The following table gathers calculated values of the effective hole mass and minimum optical phonon frequency for 13 crystals that contain tellurium. All of them come from r2SCAN calculations carried out in the unnamed code.

```
crystal     structure  hole mass (mₑ)  min. optical phonon at Γ (cm⁻¹)
Zn5Cd2Te7         R3m            0.31                             20.1
ZnCdTe2          P3m1            0.27                             20.4
HgTe           P3_221            0.72                             20.8
MgZn2Te3       P6_3mc            0.32                             21.6
Ag2SiTe3       Cmc2_1            0.52                             23.8
LiYTe2            R3m            1.06                             25.3
Zn2HgTe2Se       P3m1            0.13                             25.6
MgZn5Te6         Pmm2            0.26                             35.9
CaTeO4           Cmcm            3.08                             36.0
MgZn4Te5        I-4m2            0.28                             38.6
YCuTe2          I-42d            1.96                             41.7
Ba3SrTe4        Pm-3m            0.42                             44.5
Zn3Te2Se         Imm2            0.25                             57.1
```

Of the crystals in the table, Zn3Te2Se has the highest minimum optical phonon frequency, at 57.1 cm⁻¹, and Zn5Cd2Te7 the lowest, at 20.1 cm⁻¹. In this table, the effective hole mass and the minimum optical phonon frequency show no clear relation to each other.